This table collects 10 films with (001) faces together with their surface energy, mean nearest-neighbour distance and density of states near the Fermi level. The values come from calculations with r2SCAN, run in VASP.

```
crystal          crystal structure    film  surface energy (J/m²)  mean nearest-neighbour distance (Å)  DOS within 0.2 eV of the Fermi level (states/eV per atom)
Co3Ni2Si10(001)               C2/m   8.0 Å                   2.02                                 2.29                                                        0.5
CuAgSn(001)                 I4/mmm  12.6 Å                   0.50                                 2.70                                                        0.3
SrSnP(001)                  P4/nmm   8.9 Å                   0.83                                 2.63                                                        0.5
IrW(001)                      Pmma   9.6 Å                   2.69                                 2.70                                                        0.8
NbC(001)                 rock salt   4.4 Å                   1.64                                 2.13                                                        0.3
TiSi(001)                     Pnma   9.9 Å                   2.57                                 2.46                                                        0.8
HfNi2Si(001)                  Pmma  12.1 Å                   2.65                                 2.40                                                        0.7
Ag2Pt3(001)                   C2/m  13.5 Å                   1.33                                 2.74                                                        0.8
TaW3Si8(001)                  C2/m  11.9 Å                   2.47                                 2.55                                                        0.4
Mo(001)                        bcc   9.4 Å                   3.44                                 2.64                                                        1.0
```

As a general tendency, the density of states near the Fermi level is higher where the surface energy is higher. The trend is not followed by TaW3Si8(001) and Ag2Pt3(001). The surface energy of TaW3Si8(001) is higher (2.47 J/m², against 1.33 J/m² for Ag2Pt3(001)), while the density of states near the Fermi level of TaW3Si8(001), at 0.4 states/eV per atom, is lower than the 0.8 states/eV per atom of Ag2Pt3(001).